Calculated change in volume per atom and distance to the site's neighbours of arsenic-doped crystals that contain selenium

The change in volume per atom and distance to the site's neighbours in this table belong to 9 arsenic-doped crystals that contain selenium and result from calculations with PET-OMAD-S+D3(BJ) in UPET 0.3.1.

\begin{tabular}{lrrrr}
\hline
crystal & crystal structure & defect & change in volume (\%) & mean distance to neighbours (Å) \\
\hline
Sb2Se3 & R-3m & As-doped, cell of 35 atoms & -0.796 & 2.851 \\
WMoTe2Se2 & P-6m2 & As-doped, cell of 24 atoms & -0.567 & 2.561 \\
MoSeS & P3m1 & As-doped, cell of 36 atoms & -0.301 & 2.539 \\
MgCdHg2Se4 & Pmm2 & As-doped, cell of 32 atoms & -0.262 & 2.526 \\
Mo2TeSe3 & P3m1 & As-doped, −1.5\% biaxial strain in the (0001) plane, cell of 54 atoms & -0.218 & 2.558 \\
HfSe2 & CdI2 type & As-doped, −0.75\% biaxial strain in the (0001) plane, cell of 27 atoms & -0.213 & 2.631 \\
Zn6Se5S & Cm & As-doped, cell of 24 atoms & 0.032 & 2.352 \\
WMoSe2S2 & P-6m2 & As-doped, cell of 24 atoms & 0.500 & 2.548 \\
Cd2SeS & R-3m & As-doped, cell of 28 atoms & 0.776 & 2.709 \\
\hline
\end{tabular}

As-doped Cd2SeS has the largest change in volume per atom in the table, 0.776 %, and As-doped Sb2Se3 has the smallest, -0.796 %. The change in volume per atom goes up and down with no clear dependence on the distance to the site's neighbours. With distances to the site's neighbours of 2.561 Å and 2.548 Å, As-doped WMoTe2Se2 and As-doped WMoSe2S2 are close in distance to the site's neighbours, yet their changes in volume per atom (-0.567 % against 0.500 %) are clearly apart.